# Crystals that contain molybdenum: bulk modulus, elastic constant C33 and Poisson's ratio

The following table contains bulk modulus, elastic constant C33 and Poisson's ratio for 11 crystals that contain molybdenum. The values were calculated with UPET at the PET-OMAD-S level. Calculations of this kind do not show whether all of these crystals can be made. Some of them exist only on paper.

```
crystal,structure,bulk modulus (GPa),C33 (GPa),Poisson's ratio
Na2ZrMoO6,R3,112.8,182.85,0.288
Li2TiMoO6,R3,108.2,215.84,0.282
HfMoN,I-4m2,216.6,245.70,0.304
Pd5Mo,P-62m,223.7,381.93,0.354
Zr2MoC2N,P3m1,255.9,410.56,0.258
TaW6Mo,R-3m,275.7,425.98,0.326
W4Mo3,I4/mmm,281.5,441.96,0.328
Mo2AsN,P-6m2,254.1,535.38,0.293
ZrMo3C2N2,P-3m1,296.6,601.16,0.270
TaMoN2,P4/mmm,330.5,640.29,0.370
HfW2Mo3N6,P-3m1,334.6,669.67,0.253
```

The highest elastic constant C33 in the table is found for HfW2Mo3N6 (669.67 GPa), the lowest for Na2ZrMoO6 (182.85 GPa). Crystals with a higher bulk modulus tend to have a higher elastic constant C33 as well.

An exception is formed by TaW6Mo and Mo2AsN: the bulk modulus of TaW6Mo (275.7 GPa) is higher than that of Mo2AsN (254.1 GPa), yet its elastic constant C33 (425.98 GPa) is lower than that of Mo2AsN (535.38 GPa). When the 6 crystals that contain nitrogen are taken separately, their mean elastic constant C33 is 517.13 GPa, against 329.71 GPa for all others.